**Computed density of states near the Fermi level, elastic constant C11 and elastic constant C33 of crystals of space group P4mm**

The table lists density of states near the Fermi level, elastic constant C11 and elastic constant C33 for 11 crystals of space group P4mm. All values were calculated with PBE in the unnamed plane-wave code.

| crystal | DOS within 0.2 eV of the Fermi level (states/eV per atom) | C11 (GPa) | C33 (GPa) |
|---|---|---|---|
| Nb2CrWN2 | 0.327 | 533.3 | 510.6 |
| TiAlCu2 | 0.646 | 151.7 | 128.9 |
| Al5NiPt2Ru2 | 0.393 | 256.4 | 311.3 |
| HfAlCu2 | 0.512 | 149.1 | 160.1 |
| TiZn2Ni2Au | 0.760 | 140.5 | 169.9 |
| ReMoO6 | 0.178 | 344.0 | 198.6 |
| NbCrW2P2 | 0.540 | 368.3 | 345.4 |
| TaAlCu2 | 0.374 | 241.5 | 164.5 |
| Hf3TiC2N2 | 0.248 | 487.8 | 535.0 |
| LiZnFe2As2 | 0.543 | 179.7 | 179.4 |
| CuBiO2 | 0.201 | 112.4 | 36.4 |

Where the elastic constant C33 is higher, the elastic constant C11 is usually higher too. The tendency does not hold for TiZn2Ni2Au and TiAlCu2. TiZn2Ni2Au has a higher elastic constant C33 (169.9 GPa vs. 128.9 GPa). Its elastic constant C11 is nonetheless lower (140.5 GPa vs. 151.7 GPa). Of all entries, Hf3TiC2N2 has the highest elastic constant C33 (535.0 GPa). CuBiO2 has the lowest (36.4 GPa).